Tabulated transverse speed of sound, longitudinal speed of sound, density and elastic constant C12 of crystals of two elements

The table below lists the transverse speed of sound, longitudinal speed of sound, density and elastic constant C12 of 10 crystals of two elements, calculated with LDA in GPAW 26.7.0.

| crystal | structure | transverse speed of sound (km/s) | longitudinal speed of sound (km/s) | density (g/cm³) | C12 (GPa) |
|---|---|---|---|---|---|
| HfPt | CsCl type | 1.312 | 3.734 | 17.801 | 198.24 |
| CrN | rock salt | 4.208 | 8.603 | 6.886 | 195.15 |
| TaMo | CsCl type | 2.550 | 5.148 | 14.425 | 170.92 |
| TiOs | CsCl type | 3.210 | 5.807 | 14.116 | 164.96 |
| AlCo | CsCl type | 4.353 | 7.578 | 6.499 | 152.55 |
| YNi2 | cubic Laves | 2.666 | 5.269 | 8.056 | 117.92 |
| HgS | zinc blende | 1.411 | 3.349 | 7.818 | 61.71 |
| InAs | zinc blende | 2.211 | 4.135 | 5.778 | 49.08 |
| GaTe | rock salt | 1.911 | 3.721 | 6.912 | 34.23 |
| CaCd | CsCl type | 2.134 | 3.794 | 4.992 | 34.03 |

For most pairs of crystals, the one with the higher transverse speed of sound also has the higher longitudinal speed of sound. AlCo and CrN run against this tendency. AlCo has the higher transverse speed of sound of the two (4.353 km/s and 4.208 km/s), while its longitudinal speed of sound is lower (7.578 km/s and 8.603 km/s). With 8.603 km/s, the longitudinal speed of sound of CrN is the highest in the table. That of HgS, 3.349 km/s, is the lowest.